Below are 12 films that contain niobium. For each, the surface energy and mean nearest-neighbour distance are given. The values come from PET-OMat-S calculations in UPET 0.3.1.

| crystal | crystal structure | film | surface energy (J/m²) | mean nearest-neighbour distance (Å) |
|---|---|---|---|---|
| TaNbN2(110) | Cmc2_1 | 12.3 Å | 2.6 | 2.177 |
| Sc2TaNbN4(11-20) | P-6m2 | 7.7 Å | 2.6 | 2.106 |
| Ti4NbN5(001) | Immm | 22.8 Å | 2.5 | 2.091 |
| NbMo(010) | Cmmm | 13.6 Å | 2.4 | 2.747 |
| Nb2AsP(010) | Cm | 5.1 Å | 2.3 | 2.496 |
| NbC(110) | zinc blende | 10.2 Å | 1.8 | 2.060 |
| NbAs(110) | I4_1md | 3.6 Å | 1.6 | 2.598 |
| Ta2NbC3(100) | C2/m | 6.7 Å | 1.2 | 2.180 |
| Nb5CN4(001) | I4/m | 8.8 Å | 1.0 | 2.157 |
| NbS(11-20) | WC type | 4.9 Å | 1.0 | 2.494 |
| HfNbO4(101) | P4/mmm | 8.7 Å | 0.9 | 2.158 |
| Nb2O5(010) | Pmmn | 12.8 Å | 0.6 | 1.885 |

Sorting by mean nearest-neighbour distance gives no clear order in the surface energy. The mean nearest-neighbour distance is almost equal for TaNbN2(110) (2.177 Å) and Ta2NbC3(100) (2.180 Å). The surface energy is not: 2.6 J/m² against 1.2 J/m². Of all entries, NbMo(010) has the largest mean nearest-neighbour distance: 2.747 Å. At the other end is Nb2O5(010), with 1.885 Å.